## Gap between filled and empty levels and maximum atomic spin moment calculated for point defects in crystals that contain oxygen

I calculated the gap between filled and empty levels and maximum atomic spin moment of 10 point defects in crystals that contain oxygen with DSH, using the unnamed code, and collected the results in the following table. Before these calculations, all structures had been relaxed with r2SCAN.

| crystal | crystal structure | defect | gap between filled and empty levels (eV) | max. spin moment of an atom (μB) |
|---|---|---|---|---|
| GeNi2O4 | spinel | Pb-doped, cell of 28 atoms | 2.7 | 1.82 |
| WO3 | P4/nmm | 25% Hf | 0.9 | 1.15 |
| LiNbO3 | R3c | Re-doped, cell of 40 atoms | 2.2 | 1.12 |
| CdSnO3 | R-3 | N-doped, cell of 40 atoms | 3.2 | 0.77 |
| ZrO2 | Pca2_1 | 12.5% Ca | 2.1 | 0.72 |
| ZnO | R3m | Zn vacancy (site 1 of 4), cell of 31 atoms | 1.7 | 0.65 |
| SrTa2O6 | P4/mmm | Ta vacancy, cell of 35 atoms | 4.1 | 0.34 |
| MgAl2O4 | spinel | Ge-doped, cell of 56 atoms | 2.8 | 0.30 |
| Ag2SO3 | P2_1/c | Bi-doped, cell of 48 atoms | 1.3 | 0.25 |
| TiZnO3 | R3c | Bi-doped, cell of 40 atoms | 1.5 | 0.16 |

No clear relation between maximum atomic spin moment and gap between filled and empty levels could be seen in this table. At the top end, the gap between filled and empty levels of the Ta vacancy in SrTa2O6 was 4.1 eV. At the bottom end was WO3 with 25% Hf, with a gap between filled and empty levels of 0.9 eV.